## Defect formation energy and maximum gap near the Fermi level of point defects in crystals that contain magnesium

Listed here are 11 point defects in crystals that contain magnesium together with their defect formation energy and maximum gap near the Fermi level, each obtained from an LDA calculation in VASP.

| crystal | crystal structure | defect | defect formation energy (eV) | max. gap near the Fermi level (eV) |
|---|---|---|---|---|
| MgO | P4_2/mnm | Mg vacancy, cell of 31 atoms | 9.5 | 3.3 |
| Mg2ZnO3 | P2_1/m | O vacancy (next to 5 Mg and 1 Zn), cell of 23 atoms | 6.7 | 2.2 |
| MgZn3Cd2O6 | P3m1 | Zn vacancy (site 1 of 3), cell of 35 atoms | 6.0 | 0.4 |
| MgGaInO4 | R3m | Ga interstitial, cell of 29 atoms | 4.5 | 1.4 |
| Mg2PtO4 | Imma | O vacancy (next to 3 Mg and 1 Pt), cell of 27 atoms | 4.4 | 0.8 |
| MgSn2O4 | Imma | Mg vacancy, cell of 27 atoms | 4.3 | 0.7 |
| KMgSb | P4/nmm | Mg vacancy, cell of 23 atoms | 2.5 | 1.2 |
| MgHgSe2 | P3m1 | Se vacancy (next to 3 Hg and 1 Mg), cell of 35 atoms | 1.7 | 0.9 |
| MgTe | zinc blende | Li interstitial, cell of 33 atoms | 0.5 | 2.4 |
| Mg3Cd5Te6Se2 | R3m | Mg-on-Cd antisite (site 2 of 5), cell of 48 atoms | −1.0 | 0.6 |
| MgCdTe2 | P3m1 | Mg-on-Cd antisite, cell of 36 atoms | −1.0 | 1.4 |

Of all entries, the Zn vacancy in MgZn3Cd2O6 has the smallest maximum gap near the Fermi level at 0.4 eV, and the Mg vacancy in MgO the largest at 3.3 eV. No clear connection between the defect formation energy and the maximum gap near the Fermi level can be seen among these crystals. Averaged over the 3 crystals that contain cadmium, the maximum gap near the Fermi level is 0.8 eV, compared with 1.6 eV for the rest.